For 8 point defects in crystals that contain antimony, outward shift of the neighbours and maximum shift of a host atom were calculated with PBEsol in the unnamed plane-wave code and are given in the table.

| crystal | crystal structure | defect | mean outward shift of neighbours (Å) | max. shift of a host atom (Å) |
|---|---|---|---|---|
| Ag10SbPS8 | Cm | Ag vacancy (site 3 of 6), cell of 39 atoms | -0.061 | 0.803 |
| ThSbTe | P4/nmm | Th vacancy, cell of 23 atoms | -0.016 | 0.070 |
| Sr3Zn4Sb4 | Immm | Sb-on-Zn antisite, cell of 33 atoms | 0.168 | 0.980 |
| KCdSb | P4/nmm | K vacancy, cell of 47 atoms | -0.014 | 0.115 |
| Al2Ga5Sb7 | Imm2 | Ga vacancy (site 2 of 3), cell of 27 atoms | -0.389 | 0.521 |
| Al5SbAs3P | R3m | Sb-on-Al antisite (site 5 of 5), cell of 70 atoms | 0.280 | 0.323 |
| Sr2Ca2Sb2O | Imm2 | Sr-on-Ca antisite (14-fold site), cell of 35 atoms | 0.099 | 0.103 |
| Al4Ga2Sb3As2P | Pm | Al-on-As antisite (site 2 of 2), cell of 48 atoms | 0.027 | 0.243 |

Sorting by outward shift of the neighbours gave no clear order in maximum shift of a host atom. At the top of the range in outward shift of the neighbours stood the Sb-on-Al antisite in Al5SbAs3P with 0.280 Å, and at the bottom the Ga vacancy in Al2Ga5Sb7 with -0.389 Å.